# Calculated minimum direct gaps of crystals of space group Pmc2_1

Calculations with PBE0@PBE in GPAW gave the minimum direct gaps of the 9 crystals of space group Pmc2_1 shown below. All structures had been relaxed with rev-vdW-DF2 before these calculations. The mean atomic mass follows directly from each formula and is not a calculated quantity.

| crystal | mean atomic mass (u) | minimum direct gap (eV) |
|---|---|---|
| WMoTe3S | 115.77 | 1.9 |
| GeSnTeSe | 99.48 | 1.8 |
| Ge2TeSe | 87.96 | 1.4 |
| Sn2SeS | 87.11 | 1.9 |
| GePbS2 | 85.99 | 2.4 |
| GeSnS2 | 63.86 | 2.2 |
| WCl2O2 | 57.35 | 4.0 |
| SrGeS2 | 56.09 | 1.9 |
| WMoO6 | 46.97 | 4.6 |

The largest minimum direct gap in the table belongs to WMoO6 (4.6 eV), the smallest to Ge2TeSe (1.4 eV). The minimum direct gap and the mean atomic mass broadly move in opposite directions across the table.

GePbS2 and SrGeS2 depart from this. GePbS2 has the larger minimum direct gap (2.4 eV against 1.9 eV), yet its mean atomic mass is higher (85.99 u against 56.09 u). Crystals that contain tungsten, 3 in number, show a mean minimum direct gap of 3.5 eV, while the others show 1.9 eV.